The table below lists the basal-plane product of resistivity and mean free path, c-axis Drude plasma energy, longitudinal speed of sound and maximum zone-centre phonon frequency without LO shift of 6 crystals that contain copper, which we calculate with PBEsol in VASP.

```
crystal   structure  basal-plane product of resistivity and mean free path (×10⁻¹⁶ Ω m²)  c-axis Drude plasma energy (eV)  longitudinal speed of sound (km/s)  max. phonon at Γ, no LO shift (cm⁻¹)
In3NiCu        P3m1                                                                 13.9                             4.86                                4.20                                 213.6
CuAg        WC type                                                                  7.6                             8.64                                4.37                                 218.3
CuPt         P4/mmm                                                                  5.9                             6.29                                4.45                                 239.5
CuAgRu         P3m1                                                                  5.7                             4.94                                5.01                                 233.0
Ti3AlCu2     P4/mmm                                                                  7.4                             3.40                                6.00                                 323.6
Al4CuW       I4/mmm                                                                 28.5                             4.79                                6.16                                 413.7
```

The maximum zone-centre phonon frequency without LO shift ranges from 213.6 cm⁻¹ for In3NiCu to 413.7 cm⁻¹ for Al4CuW. The table shows a tendency for maximum zone-centre phonon frequency without LO shift and longitudinal speed of sound to rise together. One departure is seen for CuPt, whose maximum zone-centre phonon frequency without LO shift of 239.5 cm⁻¹ is higher than the 233.0 cm⁻¹ of CuAgRu, while its longitudinal speed of sound of 4.45 km/s is lower than the 5.01 km/s of CuAgRu.